# On the volume per atom, Fermi velocity, lattice parameter c and density of crystals with the hcp structure

Using VASP with r2SCAN, we computed volume per atom, Fermi velocity, lattice parameter c and density for 9 crystals with the hcp structure. The values follow.

\begin{tabular}{lrrrr}
\hline
crystal & volume per atom (Å³) & mean Fermi velocity (×10⁵ m/s) & c (Å) & density (g/cm³) \\
\hline
Al & 15.948 & 15.28 & 4.63 & 2.809 \\
Rb & 95.179 & 7.74 & 8.50 & 1.491 \\
Re & 14.703 & 5.71 & 4.46 & 21.030 \\
Gd & 33.802 & 4.21 & 5.90 & 7.725 \\
Cr & 11.582 & 3.66 & 4.47 & 7.455 \\
Mn & 10.420 & 3.20 & 3.99 & 8.755 \\
Lu & 29.109 & 2.99 & 5.47 & 9.981 \\
Ce & 24.714 & 2.80 & 6.00 & 9.415 \\
Sc & 24.962 & 2.34 & 5.19 & 2.991 \\
\hline
\end{tabular}

With 95.179 Å³, Rb tops the table in volume per atom. At the bottom is Mn, with 10.420 Å³. A larger lattice parameter c mostly goes with a larger volume per atom. Compared with Lu, Ce has a larger lattice parameter c (6.00 Å, 5.47 Å) and still a smaller volume per atom (24.714 Å³, 29.109 Å³).